**Computed density, formation energy and mean nearest-neighbour distance for crystals of four elements**

Using VASP, PBEsol calculations were carried out for 10 crystals of four elements. The table holds their calculated density, formation energy and mean nearest-neighbour distance. No calculation was needed for the mean atomic mass, which followed from the formula.

```json
[
  {"crystal": "ScAlCdAu", "structure": "F-43m", "mean atomic mass (u)": 95.33, "density (g/cm³)": 8.66, "formation energy (eV/atom)": -0.416, "mean nearest-neighbour distance (Å)": 2.87},
  {"crystal": "Ir2RuMoSi8", "structure": "P2/m", "mean atomic mass (u)": 67.18, "density (g/cm³)": 7.53, "formation energy (eV/atom)": -0.330, "mean nearest-neighbour distance (Å)": 2.46},
  {"crystal": "CsLiBi2O6", "structure": "R32", "mean atomic mass (u)": 65.38, "density (g/cm³)": 7.44, "formation energy (eV/atom)": -1.059, "mean nearest-neighbour distance (Å)": 2.21},
  {"crystal": "SiGe2Sn3N6", "structure": "C2/m", "mean atomic mass (u)": 51.13, "density (g/cm³)": 7.01, "formation energy (eV/atom)": -0.037, "mean nearest-neighbour distance (Å)": 1.99},
  {"crystal": "ZnCdHgSe3", "structure": "C222_1", "mean atomic mass (u)": 102.55, "density (g/cm³)": 6.45, "formation energy (eV/atom)": -0.459, "mean nearest-neighbour distance (Å)": 2.55},
  {"crystal": "Sn4BS2N", "structure": "P-3m1", "mean atomic mass (u)": 70.47, "density (g/cm³)": 6.44, "formation energy (eV/atom)": 0.132, "mean nearest-neighbour distance (Å)": 2.53},
  {"crystal": "AlIn6As6P", "structure": "Cm", "mean atomic mass (u)": 85.46, "density (g/cm³)": 5.26, "formation energy (eV/atom)": -0.225, "mean nearest-neighbour distance (Å)": 2.57},
  {"crystal": "LuAlSi2O7", "structure": "C2/c", "mean atomic mass (u)": 33.65, "density (g/cm³)": 4.95, "formation energy (eV/atom)": -3.051, "mean nearest-neighbour distance (Å)": 1.70},
  {"crystal": "SiSnSe2S2", "structure": "P1", "mean atomic mass (u)": 61.48, "density (g/cm³)": 3.86, "formation energy (eV/atom)": -0.426, "mean nearest-neighbour distance (Å)": 2.23},
  {"crystal": "K2MgZnH6", "structure": "Fm-3m", "mean atomic mass (u)": 17.39, "density (g/cm³)": 2.46, "formation energy (eV/atom)": -0.187, "mean nearest-neighbour distance (Å)": 2.06}
]
```

The mean nearest-neighbour distance was largest for ScAlCdAu, with 2.87 Å, and smallest for LuAlSi2O7, with 1.70 Å. A larger mean nearest-neighbour distance tended to go with a higher mean atomic mass. An exception appeared between ScAlCdAu and ZnCdHgSe3. The mean nearest-neighbour distance was 2.87 Å for ScAlCdAu and 2.55 Å for ZnCdHgSe3, but the mean atomic mass was 95.33 u and 102.55 u, so the mean atomic mass of ScAlCdAu was lower.